**Computed values of band gaps for crystals of space group R3**

In the following table I have gathered the band gaps of 18 crystals of space group R3, which were obtained from PBEsol calculations carried out in GPAW 26.7.0. The crystal structures used here had already been relaxed with PBE before these calculations were carried out. The mean atomic mass is included for comparison, and it is obtained from the chemical formula rather than from the calculations.

```
crystal     mean atomic mass (u)  band gap (eV)
Ru4SiSn3                   98.56          0.000
Li2TaNbSe6                 76.16          0.294
Hf2MnZnO6                  57.33          1.897
LuGaIn2O6                  57.03          1.807
Ta2AgHO6                   56.68          2.285
Co6PdPtSi8                 54.99          0.000
Zr3Sn3N8                   52.99          0.946
GaIn3O6                    51.02          1.062
AlIn3O6                    46.74          1.499
FeCu3Si4                   44.85          0.000
Mn3FeSi4                   41.62          0.000
MnCoRu2O6                  41.20          0.000
LaYScAlO6                  39.57          4.448
Ti2AlRuO6                  31.98          0.000
Ti2MnZnO6                  31.20          1.066
YAl2GaO6                   30.86          3.995
TiBe2GeO6                  23.45          3.036
TiAl3O6                    22.48          0.000
```

A useful comparison is between Ti2MnZnO6 and YAl2GaO6: their mean atomic mass is very similar at 31.20 u and 30.86 u, while their band gap is clearly different at 1.066 eV and 3.995 eV. For these crystals, the mean atomic mass and the band gap vary without any clear connection to each other. If the table is split into the 4 crystals that contain silicon and the others, the mean band gap is 0.000 eV for the first group and 1.595 eV for the second.

The band gaps from PBEsol are usually smaller than the measured band gaps.